Listed below are the density and density of states near the Fermi level of 18 crystals of space group Amm2, as obtained from calculations at the LDA level with the unnamed plane-wave code. The column for mean atomic mass is derived from the chemical formulae rather than from the calculations.

```
crystal      density (g/cm³)  DOS within 0.2 eV of the Fermi level (states/eV per atom)  mean atomic mass (u)
YV2CoH6                 5.59                                                       0.50                    26
YFe2CoH6                6.33                                                       0.64                    27
V2InCoH6                6.38                                                       0.45                    28
Ti6BC3                  5.39                                                       0.74                    33
ErV2CoH6                7.50                                                       1.41                    33
V6BC3                   6.60                                                       0.49                    35
CaMg5GeSnO2             4.01                                                       0.11                    38
TiNbAl4                 4.50                                                       0.41                    41
TiTaAl4                 6.11                                                       0.41                    56
BaTaNb2O6               7.92                                                       0.33                    60
Mo6BC3                  9.64                                                       0.55                    62
Ta3V2N5                12.37                                                       0.12                    71
NaAlTe2                 4.68                                                       0.38                    76
Ta3Nb2N5               12.69                                                       0.08                    80
AlCuTe2                 6.05                                                       0.23                    86
AlAgTe2                 6.33                                                       0.23                    98
Ta3W2N5                15.96                                                       0.34                    98
Cu3Au3Bi2              13.99                                                       0.36                   150
```

With a density of states near the Fermi level of 1.41 states/eV per atom, ErV2CoH6 stands at the top of the set. Ta3Nb2N5 stands at the bottom, with 0.08 states/eV per atom. The data suggest an inverse tendency: where the mean atomic mass is higher, the density of states near the Fermi level is usually lower. One departure from the trend concerns NaAlTe2 and CaMg5GeSnO2. With 76 u against 38 u, NaAlTe2 has the higher mean atomic mass, but its density of states near the Fermi level (0.38 states/eV per atom) is higher than that of CaMg5GeSnO2 (0.11 states/eV per atom). Taking separately the 4 crystals that contain hydrogen, one finds a mean density of states near the Fermi level of 0.75 states/eV per atom for them and of 0.34 states/eV per atom for the rest.